The table gives calculated defect formation energy, outward shift of the neighbours and maximum shift of a host atom for 12 tin vacancies. The calculations were done in UPET at the PET-OMat-S+D3(BJ) level.

| crystal | crystal structure | defect | defect formation energy (eV) | mean outward shift of neighbours (Å) | max. shift of a host atom (Å) |
|---|---|---|---|---|---|
| Sn4Se7S | Pm | Sn vacancy (site 1 of 4), cell of 23 atoms | 2.7 | -0.402 | 2.2 |
| InCuSn2P4 | I-4 | Sn vacancy (site 1 of 2), cell of 31 atoms | 3.6 | -0.355 | 0.4 |
| HfSn3S8 | Cm | Sn vacancy (site 2 of 3), cell of 23 atoms | 3.4 | -0.337 | 1.9 |
| SnSe2 | – | Sn vacancy, sheet, cell of 35 atoms | 2.5 | -0.288 | 0.8 |
| Sn3Se4S2 | P3m1 | Sn vacancy (site 3 of 3), cell of 35 atoms | 3.1 | -0.257 | 1.6 |
| Cu2ZnSnS4 | I-42m | Sn vacancy, cell of 31 atoms | 3.6 | -0.231 | 0.2 |
| Pt2Sn2SeS7 | P3m1 | Sn vacancy (next to 6 S), cell of 35 atoms | 5.0 | -0.077 | 0.5 |
| SnS2 | CdI2 type | Sn vacancy, −1.2% biaxial strain in the (0001) plane, cell of 26 atoms | 2.9 | -0.040 | 0.8 |
| Sn2SeS3 | P3m1 | Sn vacancy (next to 6 S), −1% biaxial strain in the (0001) plane, cell of 23 atoms | 3.5 | 0.013 | 1.1 |
| Si2SnC3 | Cm | Sn vacancy (site 2 of 2), cell of 23 atoms | 5.1 | 0.016 | 0.2 |
| SiSnC2 | P3m1 | Sn vacancy (site 1 of 2), cell of 31 atoms | 5.3 | 0.022 | 0.2 |
| Si2GeSn3N8 | Pm | Sn vacancy (site 2 of 3), cell of 27 atoms | 8.0 | 0.027 | 0.3 |

In general, the outward shift of the neighbours and the defect formation energy go up together, although not in every case. This does not hold for the Sn vacancy in SnS2 and the Sn vacancy in InCuSn2P4, though: the outward shift of the neighbours of the Sn vacancy in SnS2 is larger (-0.040 Å compared with -0.355 Å), yet its defect formation energy is lower than that of the Sn vacancy in InCuSn2P4 (2.9 eV compared with 3.6 eV). The 3 crystals that contain silicon have a mean outward shift of the neighbours of 0.022 Å, compared with -0.219 Å for the others. Of all the crystals in the table, the Sn vacancy in Si2GeSn3N8 has the largest outward shift of the neighbours (0.027 Å) and the Sn vacancy in Sn4Se7S the smallest (-0.402 Å).

We consider neutral defects only, with energies taken relative to the pure elements as the source and sink of atoms.